Below are the calculated net spin moment per atom, density of states near the Fermi level and degree of spin polarisation near the Fermi level of 7 crystals that contain tellurium. All values come from LAK calculations in VASP 6.6.1. The geometries were taken from an earlier relaxation with PBE+D3(BJ).

```
crystal            net moment per atom (μB)  DOS within 0.2 eV of the Fermi level (states/eV per atom)  degree of spin polarisation (%)
ReMoTeS3 (P3m1)                         0.2                                                       0.25                            78.99
ReWTeS3 (P3m1)                          0.1                                                       0.24                            75.00
Cr4Te3Se (P4mm)                         0.1                                                       0.42                            39.98
Mn4Te3Se (P4mm)                         1.3                                                       0.94                            38.25
ScVTe2Se2 (P-6m2)                       0.2                                                       0.42                            35.17
Re2TeSeS2 (P3m1)                        0.2                                                       0.46                            26.15
Fe4Te3Se (P4mm)                         1.3                                                       0.60                             0.77
```

The density of states near the Fermi level ranges from 0.24 states/eV per atom for ReWTeS3 to 0.94 states/eV per atom for Mn4Te3Se. Crystals with a higher density of states near the Fermi level mostly have a larger net spin moment per atom as well. Cr4Te3Se and ReMoTeS3 run against this tendency. The density of states near the Fermi level is 0.42 states/eV per atom for Cr4Te3Se and 0.25 states/eV per atom for ReMoTeS3, but the net spin moment per atom of Cr4Te3Se, 0.1 μB, is smaller than that of ReMoTeS3, 0.2 μB. Averaged over the 3 crystals that contain rhenium, the density of states near the Fermi level is 0.32 states/eV per atom, compared with 0.59 states/eV per atom for the rest.